Minimum direct gap, mean nearest-neighbour distance and formation energy for a set of crystals that contain lithium

Values of minimum direct gap, mean nearest-neighbour distance and formation energy were computed with MS2 in GPAW 26.7.0 for 12 crystals that contain lithium. They are listed below.

```
crystal                minimum direct gap (eV)  mean nearest-neighbour distance (Å)  formation energy (eV/atom)
BaLiAs (P-6m2)                             0.8                                2.895                       -1.02
Na3LiI4 (P-43m)                            4.6                                2.893                       -1.39
LiAlSn (half-Heusler)                      1.7                                2.769                       -0.22
Na2LiInP2 (P-4m2)                          1.0                                2.710                       -0.54
Na3LiBr4 (P-43m)                           5.0                                2.657                       -1.66
Li3BrCl2 (P-6m2)                           5.5                                2.598                       -1.80
LiAlGe (half-Heusler)                      2.0                                2.588                       -0.32
Li2ScAsS4 (C2/m)                           2.1                                2.573                       -1.29
CsLi3S2 (P-3m1)                            3.3                                2.498                       -1.11
Na3LiCl4 (P-43m)                           5.7                                2.491                       -1.88
LiBiO2 (I4_1/amd)                          0.3                                2.351                       -1.35
LiGaC (P6_3/mmc)                           1.7                                2.224                        0.35
```

For most crystals in the table, a higher formation energy corresponds to a smaller minimum direct gap. The trend is broken by LiAlGe and LiBiO2. With -0.32 eV/atom, LiAlGe has a higher formation energy than LiBiO2 with -1.35 eV/atom, but the minimum direct gap of LiAlGe (2.0 eV) is larger than that of LiBiO2 (0.3 eV). For Na3LiCl4 5.7 eV, Na3LiBr4 5.0 eV, Na3LiI4 4.6 eV, where only one element changes down its group, the minimum direct gap becomes smaller at every step. Of the crystals in the table, 4 contain sodium. Their mean minimum direct gap is 4.1 eV, while that of the others is 2.2 eV. Of all crystals in the table, Na3LiCl4 has the largest minimum direct gap, at 5.7 eV. LiBiO2 has the smallest, at 0.3 eV.